## Maximum gap near the Fermi level and maximum shift of a host atom for a set of point defects in crystals that contain germanium

This table holds calculated maximum gap near the Fermi level and maximum shift of a host atom for 8 point defects in crystals that contain germanium. The calculations were done in CP2K at the PBE+D3(BJ) level.

| crystal | crystal structure | defect | max. gap near the Fermi level (eV) | max. shift of a host atom (Å) |
|---|---|---|---|---|
| GeSb2Te2S2 | – | S-on-Te antisite (next to 3 Sb), sheet, cell of 28 atoms | 0.2 | 0.0 |
| Ge2SiN4 | I-42d | N vacancy, cell of 27 atoms | 0.7 | 0.2 |
| GeSnO4 | Cmmm | O vacancy (next to 1 Ge and 2 Sn), cell of 23 atoms | 1.3 | 0.2 |
| GePbS3 | – | Pb vacancy, sheet, cell of 19 atoms | 1.4 | 1.0 |
| SiGe5N8 | F-43m | Ge vacancy (4-fold site), cell of 27 atoms | 1.7 | 0.2 |
| Si2GeSnO8 | Cmmm | Ge-on-Si antisite, cell of 24 atoms | 2.2 | 0.1 |
| SiGeO4 | I4_1md | Si-on-Ge antisite, cell of 48 atoms | 2.7 | 0.1 |
| SiGe3O8 | C2 | O vacancy (site 3 of 4), cell of 23 atoms | 3.7 | 0.4 |

The maximum shift of a host atom does not follow the maximum gap near the Fermi level in any clear way here. No crystal in the table exceeds the maximum gap near the Fermi level of the O vacancy in SiGe3O8, which is 3.7 eV, and none falls below that of the S-on-Te antisite in GeSb2Te2S2, which is 0.2 eV.